### Computed band gap and in-plane Young's modulus across sheets that contain tungsten

Below are the band gap and in-plane Young's modulus for 8 sheets that contain tungsten, calculated with PBE as implemented in the unnamed plane-wave code.

\begin{tabular}{lrr}
\hline
crystal & band gap (eV) & in-plane Young's modulus (N/m) \\
\hline
TaWS4 & 0.00 & 119.8 \\
WSn3SeS7 & 0.00 & 56.6 \\
TaNbW2S8 & 0.00 & 116.8 \\
NbWS4 & 0.00 & 113.9 \\
WMo2Te3S3 & 1.01 & 102.9 \\
W2MoTe3S3 & 1.10 & 106.9 \\
WMoSe4 & 1.47 & 109.3 \\
WSeS & 1.70 & 126.7 \\
\hline
\end{tabular}

The in-plane Young's modulus is highest for WSeS, at 126.7 N/m, and lowest for WSn3SeS7, at 56.6 N/m. The in-plane Young's modulus does not follow the band gap in any clear way in this set.